### Computed volume per atom and density of crystals of space group Im-3m that contain iodine

This page collects the volume per atom and density of 6 crystals of space group Im-3m that contain iodine, as calculated with PBE in VASP. Unlike the other columns, the mean atomic mass comes straight from the formula rather than from the calculations.

```
crystal,volume per atom (Å³),mean atomic mass (u),density (g/cm³)
CsI3,51.3,128,4.16
NbI7,32.1,123,6.33
Y4I,35.3,97,4.54
Ga4ICl3,27.3,64,3.89
B7I,9.8,25,4.30
Ge4I,29.1,83,4.77
```

- CsI3 has the largest volume per atom in the table, at 51.3 Å³, while B7I has the smallest volume per atom, at 9.8 Å³.
- The mean atomic mass and the volume per atom go roughly together in this table, in that a higher mean atomic mass usually comes with a larger volume per atom.
- Comparing NbI7 and Y4I shows an exception. The mean atomic mass is higher for NbI7 (123 u) than for Y4I (97 u). The volume per atom, however, is smaller for NbI7 (32.1 Å³) than for Y4I (35.3 Å³).